### Crystals of three elements: density and minimum optical phonon frequency

In this section we compare 18 crystals of three elements. With r2SCAN in the unnamed plane-wave code, we calculate their density and minimum optical phonon frequency, which the table lists.

| crystal | structure | density (g/cm³) | min. optical phonon at Γ (cm⁻¹) |
|---|---|---|---|
| LiLaO2 | P6_3/mmc | 4.132 | 21.30 |
| Al5RhMo2 | P4/mmm | 6.017 | 99.77 |
| Ga3InSb4 | R3m | 5.535 | 32.09 |
| Ba4Ta2O9 | P6_3/m | 6.591 | 37.77 |
| ThLi2N2 | P-3 | 6.978 | 24.64 |
| Hf2AlCu | P4/mmm | 10.628 | 86.50 |
| Cd3Hg2Te5 | R3m | 6.466 | 17.67 |
| NbRuN2 | P-6m2 | 8.770 | -202.69 |
| Ta2NbN3 | P-6 | 12.050 | 151.17 |
| Al2Ga3N5 | R3m | 5.032 | 95.03 |
| Hf3MoN4 | P-6m2 | 12.748 | 63.03 |
| Tl2SiF6 | Fm-3m | 6.082 | 46.45 |
| Sr3Si2Sb4 | C2/c | 4.527 | 39.06 |
| SrSb2O6 | P-31m | 5.422 | 126.78 |
| Cd2SnS3 | P-3m1 | 5.612 | 53.96 |
| Cs3NbO8 | I-42m | 4.492 | 41.10 |
| Al3InSb4 | Pmm2 | 4.606 | 48.74 |
| NiIrRu2 | P3m1 | 14.400 | 107.18 |

For this set of crystals, knowing the minimum optical phonon frequency tells us little about the density. If we split the table, the 4 crystals that contain antimony reach a mean density of 5.022 g/cm³, and the rest reach 7.857 g/cm³. Of all the crystals here, NiIrRu2 shows the highest density, at 14.400 g/cm³, while LiLaO2 shows the lowest density, at 4.132 g/cm³.

In this table, a negative frequency stands for an imaginary one. An imaginary frequency shows that the structure is not stable in this form.